The formation energy and minimum direct gap given below for 12 crystals that contain tellurium were obtained from r2SCAN calculations performed with VASP. The mean atomic mass is fixed by the chemical formula and is therefore not a result of the calculations.

\begin{tabular}{lrrrr}
\hline
crystal & structure & formation energy (eV/atom) & minimum direct gap (eV) & mean atomic mass (u) \\
\hline
KTeCN & Pbcm & -0.297 & 3.3 & 48 \\
SnPb2Te2Se & Cm & -0.465 & 0.7 & 145 \\
Pb4Te3Se & P4/mmm & -0.535 & 0.7 & 161 \\
AlCdAgTe3 & Cm & -0.461 & 0.9 & 105 \\
K2TeOF4 & Cmcm & -2.479 & 5.5 & 37 \\
Zn3Pb3Te5S & P3m1 & -0.423 & 1.5 & 124 \\
Zn5Te3Se2 & Cm & -0.661 & 1.6 & 87 \\
NaLaTe2 & R-3m & -1.675 & 2.5 & 104 \\
Tl2TeI6 & Fm-3m & -0.551 & 1.7 & 144 \\
BaTeO3 & P2\_1/m & -2.155 & 3.2 & 63 \\
CdPb4Te5 & I4/m & -0.479 & 1.4 & 158 \\
ZnSn2Pb3Te6 & C2/m & -0.355 & 0.6 & 141 \\
\hline
\end{tabular}

Across the table, the minimum direct gap is largest for K2TeOF4 (5.5 eV) and smallest for ZnSn2Pb3Te6 (0.6 eV). There is a general tendency for the minimum direct gap to decrease as the mean atomic mass increases. The trend does not hold for Tl2TeI6 and AlCdAgTe3. The mean atomic mass is higher for Tl2TeI6 (144 u) than for AlCdAgTe3 (105 u), but the minimum direct gap of Tl2TeI6, 1.7 eV, is larger than the 0.9 eV of AlCdAgTe3. The same departure from the trend is seen for CdPb4Te5 and ZnSn2Pb3Te6: the mean atomic mass is higher for CdPb4Te5 (158 u) than for ZnSn2Pb3Te6 (141 u), but the minimum direct gap of CdPb4Te5 (1.4 eV) is larger than that of ZnSn2Pb3Te6 (0.6 eV). Of the crystals listed, 5 contain lead. Their minimum direct gap averages 1.0 eV, whereas the remaining crystals average 2.7 eV.